The following table holds 9 films with (11-20) faces that contain phosphorus. For each of them the minimum direct gap and electron affinity were calculated with HSEsol, and the program used was VASP. We did not relax the structures with the same method: that step had already been done with PBE.

| crystal | crystal structure | film | minimum direct gap (eV) | electron affinity (eV) |
|---|---|---|---|---|
| CaGa2P2(11-20) | P6_3/mmc | 7.7 Å | 1.04 | 3.414 |
| BaYbPBr(11-20) | R3m | 6.7 Å | 1.33 | 2.240 |
| AlIn2As2P(11-20) | P3m1 | 8.4 Å | 1.86 | 3.795 |
| Ga4SbAsP2(11-20) | – | 8 Å, As at the surface | 1.94 | 3.765 |
| B2PN(11-20) | R3m | 5.8 Å | 2.03 | 3.926 |
| Al5AsP4(11-20) | R3m | 7.9 Å | 2.22 | 4.163 |
| In3SbAsP(11-20) | P3m1 | 4.4 Å | 2.23 | 3.530 |
| Al2AsP(11-20) | P3m1 | 9.9 Å | 2.48 | 3.739 |
| Al3As2P(11-20) | P3m1 | 4.0 Å | 2.92 | 3.529 |

Of all the crystals in the table, Al5AsP4(11-20) has the largest electron affinity, 4.163 eV, and BaYbPBr(11-20) the smallest, 2.240 eV. Knowing the minimum direct gap of a crystal in this table tells us little about its electron affinity. The 6 crystals that contain arsenic have a mean electron affinity of 3.753 eV, the others one of 3.193 eV.